## Surface energy, mean nearest-neighbour distance and work function for films that contain silver

Each of the 12 films that contain silver below appears with its surface energy, mean nearest-neighbour distance and work function, computed with PBEsol in VASP.

| crystal | crystal structure | film | surface energy (J/m²) | mean nearest-neighbour distance (Å) | work function (eV) |
|---|---|---|---|---|---|
| Mg3Ag(0001) | P6_3/mmc | 4.9 Å | 0.790 | 2.89 | 3.82 |
| LaAgSb2(100) | P4/nmm | 8.8 Å | 0.989 | 2.89 | 3.87 |
| LiAg2(001) | P2/m | 20.7 Å | 0.893 | 2.76 | 4.00 |
| In3Ag2(10-10) | P-3m1 | 4.1 Å | 0.824 | 2.86 | 4.01 |
| InAg(11-20) | WC type | 7.9 Å | 0.549 | 2.81 | 4.11 |
| Al4Ag3(100) | C2/m | 5.7 Å | 1.143 | 2.69 | 4.22 |
| Cu2AgSn2(100) | C2/m | 7.7 Å | 0.744 | 2.70 | 4.30 |
| AlCu2Ag2(11-20) | R3m | 7.0 Å | 1.197 | 2.53 | 4.36 |
| Ag3Sn(0001) | P6_3/mmc | 4.7 Å | 0.793 | 2.92 | 4.42 |
| NiAg(11-20) | WC type | 4.0 Å | 1.527 | 2.46 | 4.52 |
| CuAgAuSn(11-20) | P3m1 | 8.4 Å | 0.857 | 2.57 | 4.53 |
| Co2Ag(110) | I4/mmm | 9.4 Å | 1.879 | 2.40 | 4.68 |

Where the work function is larger, the mean nearest-neighbour distance is in most cases smaller. For Ag3Sn(0001) and LiAg2(001), the tendency is reversed. Although Ag3Sn(0001) has the larger work function (4.42 eV against 4.00 eV), its mean nearest-neighbour distance of 2.92 Å is larger than that of LiAg2(001), 2.76 Å.